We calculated the density of states near the Fermi level, formation energy, volume per atom and density of 8 crystals that contain germanium with PBEsol, using GPAW, and collect the values below.

```
crystal	structure	DOS within 0.2 eV of the Fermi level (states/eV per atom)	formation energy (eV/atom)	volume per atom (Å³)	density (g/cm³)
NbSi4Ge2C3	P3m1	0.39	0.099	13.7	4.681
Ti2MoSi5Ge	Cm	0.41	-0.485	14.0	5.329
AlGeAsSe	P4/mmm	0.20	-0.250	19.5	5.389
ScGaGeTe4	I-4m2	0.50	-0.405	27.3	6.069
TiVGe2	Cmmm	0.69	-0.342	14.8	6.847
Nb3V3GaGe	R3	1.57	-0.244	15.0	7.935
VCu2Ge	P4/mmm	0.54	-0.105	12.6	8.244
LaPt2SiGe	Pmm2	0.53	-1.063	18.5	11.297
```

- The table shows a tendency for the density to rise along with the density of states near the Fermi level.
- An exception appears between TiVGe2 (density of states near the Fermi level 0.69 states/eV per atom, density 6.847 g/cm³) and LaPt2SiGe (density of states near the Fermi level 0.53 states/eV per atom, density 11.297 g/cm³). The density of states near the Fermi level is higher for TiVGe2, but its density is lower.
- VCu2Ge and LaPt2SiGe have nearly the same density of states near the Fermi level, 0.54 states/eV per atom and 0.53 states/eV per atom, but clearly different densities, 8.244 g/cm³ and 11.297 g/cm³.

These results say nothing about whether every crystal here can be made. Some of them exist only on paper.